# Substitution energy, change in volume per atom and distance to the site's neighbours in point defects in crystals that contain vanadium

The substitution energy, change in volume per atom and distance to the site's neighbours of 18 point defects in crystals that contain vanadium follow. They were calculated with UPET 0.3.1, using PET-OMat-S.

| crystal | crystal structure | defect | substitution energy (eV) | change in volume (%) | mean distance to neighbours (Å) |
|---|---|---|---|---|---|
| TiVSi4 | Amm2 | Mn-doped, cell of 36 atoms | 1.66 | -1.3 | 2.5707 |
| V2AlC | P6_3/mmc | Mo-doped, cell of 32 atoms | 0.60 | 0.8 | 2.0820 |
| Ti3V2Si3 | P6_3/mcm | Cr-doped, cell of 32 atoms | 0.37 | -0.7 | 2.5127 |
| VCu3Se4 | P-43m | Co-doped, cell of 32 atoms | 0.47 | -0.1 | 2.3638 |
| Ti6TaVC4 | Cm | W-doped, cell of 24 atoms | 0.66 | -0.6 | 2.0939 |
| ZrV2 | cubic Laves | Ta-doped, cell of 24 atoms | 0.05 | 1.6 | 2.6821 |
| VRu | CsCl type | Mo-doped, cell of 32 atoms | 0.78 | 0.8 | 2.7419 |
| VWN2 | Pmm2 | Nb-doped, cell of 32 atoms | 0.48 | 1.6 | 2.1849 |
| VC | rock salt | Ti-doped, cell of 32 atoms | -0.78 | 0.8 | 2.1087 |
| VFeCoGe | F-43m | Cr-doped, cell of 32 atoms | 0.64 | -0.4 | 2.5075 |
| VMo3N4 | P-3m1 | Ti-doped, cell of 32 atoms | -0.93 | 0.6 | 2.1473 |
| VFeN2 | P-4m2 | W-doped, cell of 32 atoms | 1.61 | 1.1 | 1.9501 |
| Ta2VB6 | R-3m | Mo-doped, cell of 36 atoms | 1.29 | 0.8 | 2.4341 |
| Mg2VBr6 | P-31m | Zn-doped, cell of 27 atoms | 2.06 | -0.7 | 2.6668 |
| TiV3Al2C2 | P3m1 | Cd-doped, cell of 32 atoms | 1.20 | 1.4 | 2.8893 |
| VCoSi | half-Heusler | Fe-doped, cell of 48 atoms | 0.39 | 0.1 | 2.3354 |
| ZrHfVN3 | P3m1 | Ti-doped, cell of 24 atoms | 0.15 | -1.9 | 2.2253 |
| VGaC2 | Cm | Sn-doped, cell of 40 atoms | 0.23 | 1.3 | 2.1643 |

There is no clear link between the change in volume per atom and the substitution energy in these data. Split the table. The 3 crystals that contain silicon average -0.6 % in change in volume per atom. The others average 0.5 %. All defects carry no charge. Energies are given for exchange of atoms with the pure elements.